Calculated with r2SCAN in VASP: change in volume per atom, distance to the site's neighbours and density of states near the Fermi level of 8 point defects in crystals that contain fluorine.

```json
[
  {"crystal": "Na2LiF4", "crystal structure": "spinel", "defect": "12.5% In", "change in volume (%)": -0.01, "mean distance to neighbours (Å)": 2.090, "DOS within 0.4 eV of the Fermi level (states/eV per atom)": 1.182},
  {"crystal": "Ag2F", "crystal structure": "CdI2 type", "defect": "Cd-doped, cell of 27 atoms", "change in volume (%)": 1.10, "mean distance to neighbours (Å)": 2.306, "DOS within 0.4 eV of the Fermi level (states/eV per atom)": 0.129},
  {"crystal": "InH2F", "crystal structure": "P4/mmm", "defect": "S-doped, cell of 32 atoms", "change in volume (%)": -1.06, "mean distance to neighbours (Å)": 2.427, "DOS within 0.4 eV of the Fermi level (states/eV per atom)": 0.107},
  {"crystal": "RbWN2F", "crystal structure": "P4/mmm", "defect": "25% C", "change in volume (%)": 2.58, "mean distance to neighbours (Å)": 2.085, "DOS within 0.4 eV of the Fermi level (states/eV per atom)": 0.294},
  {"crystal": "CuSnPF", "crystal structure": "P4/mmm", "defect": "25% Ag", "change in volume (%)": 1.67, "mean distance to neighbours (Å)": 2.382, "DOS within 0.4 eV of the Fermi level (states/eV per atom)": 0.147},
  {"crystal": "CsAgF3", "crystal structure": "I4/mcm", "defect": "16.7% O", "change in volume (%)": -0.28, "mean distance to neighbours (Å)": 1.995, "DOS within 0.4 eV of the Fermi level (states/eV per atom)": 0.613},
  {"crystal": "KNb4O5F", "crystal structure": "P4/mmm", "defect": "N-doped, cell of 33 atoms", "change in volume (%)": -0.08, "mean distance to neighbours (Å)": 2.047, "DOS within 0.4 eV of the Fermi level (states/eV per atom)": 0.249},
  {"crystal": "Cu2NF", "crystal structure": "P-4m2", "defect": "12.5% O", "change in volume (%)": -1.61, "mean distance to neighbours (Å)": 1.978, "DOS within 0.4 eV of the Fermi level (states/eV per atom)": 0.360}
]
```

2.427 Å for S-doped InH2F is the largest distance to the site's neighbours listed. The smallest is 1.978 Å, for Cu2NF with 12.5% O. Sorting by distance to the site's neighbours brings out an inverse trend. A larger distance to the site's neighbours generally means a lower density of states near the Fermi level. The tendency does not always hold. For Na2LiF4 with 12.5% In, the distance to the site's neighbours is larger than for N-doped KNb4O5F (2.090 Å against 2.047 Å), and still its density of states near the Fermi level is higher (1.182 states/eV per atom against 0.249 states/eV per atom). The distance to the site's neighbours of Na2LiF4 with 12.5% In (2.090 Å) hardly differs from that of RbWN2F with 25% C (2.085 Å). Their density of states near the Fermi level, at 1.182 states/eV per atom and 0.294 states/eV per atom, differs a good deal.